For 14 films that contain fluorine, we calculated the ionisation energy and band gap with PBEsol, using VASP. The results are collected in the table.

| crystal | crystal structure | film | ionisation energy (eV) | band gap (eV) |
|---|---|---|---|---|
| ZnF2(110) | rutile | 6.7 Å | 8.38 | 3.3 |
| LiAlF4(110) | P-43m | 8.8 Å | 9.65 | 6.6 |
| BaCdPF(100) | P4/nmm | 6.4 Å | 3.74 | 0.7 |
| CaHF(110) | half-Heusler | 11.5 Å | 4.85 | 4.0 |
| BaZnF4(110) | Cmc2_1 | 12.1 Å | 6.09 | 4.5 |
| Rb2SiF6(110) | Fm-3m | 8.9 Å | 8.11 | 6.6 |
| NaF(110) | rock salt | 16.4 Å | 6.23 | 5.0 |
| Mg2Zn3F10(001) | – | 8 Å, Mg at the surface | 7.05 | 4.1 |
| Sr4H7F(001) | – | 14 Å, F at the surface | 4.11 | 3.0 |
| K3Ca3C3S2O7F3(11-20) | – | 8 Å, S at the surface | 5.54 | 3.5 |
| MgF2(100) | rutile | 6.9 Å | 9.48 | 6.4 |
| CaPbF4(010) | P2_1/m | 5.6 Å | 6.33 | 4.6 |
| K2MgH2F2(001) | I4/mmm | 6.6 Å | 4.19 | 3.4 |
| LiAgF2(10-10) | R-3m | 5.1 Å | 5.74 | 1.3 |

If you compare the ionisation energy and the band gap column, you will see that a higher ionisation energy mostly goes with a larger band gap. ZnF2(110) and BaZnF4(110) go against this tendency. The ionisation energy is 8.38 eV for ZnF2(110) and 6.09 eV for BaZnF4(110), so it is higher for ZnF2(110), but the band gap of ZnF2(110) is smaller: 3.3 eV compared with 4.5 eV.